## Density of states near the Fermi level, density and band gap of crystals that contain lithium

This table collects calculated density of states near the Fermi level, density and band gap for 8 crystals that contain lithium, obtained with r2SCAN in VASP. Unlike the other columns, the mean atomic mass is not calculated but taken from the formula.

```
crystal,DOS within 0.2 eV of the Fermi level (states/eV per atom),mean atomic mass (u),density (g/cm³),band gap (eV)
Li6AlCu (P-6m2),0.4,16.5,1.693,0.0
LiO (rock salt),1.2,11.5,2.396,0.0
Li3Sb (P4/mmm),0.5,35.6,3.181,0.0
Li3Ga2 (R-3m),0.2,32.1,3.598,0.0
LiY2Si2 (P4/mbm),0.6,48.2,3.720,0.0
LiGa2Ge (Heusler),0.6,54.8,5.169,0.0
Li2InNi (F-43m),0.4,46.8,5.337,0.0
LiLaRu2O6 (P4/mmm),0.6,44.4,6.208,0.0
```

The highest density in the table belongs to LiLaRu2O6, at 6.208 g/cm³, and the lowest to Li6AlCu, at 1.693 g/cm³. Most crystals with a higher density also show a higher mean atomic mass. LiLaRu2O6 and LiY2Si2 are one exception to this tendency: LiLaRu2O6 has the higher density (6.208 g/cm³ against 3.720 g/cm³), yet its mean atomic mass is lower (44.4 u against 48.2 u). LiY2Si2 and LiLaRu2O6 differ in both mean atomic mass and volume per atom. LiY2Si2 has the heavier atoms. Its volume per atom, 21.5 Å³ against 11.9 Å³, is also larger. The volume difference is the larger effect, so LiY2Si2 is the less dense crystal.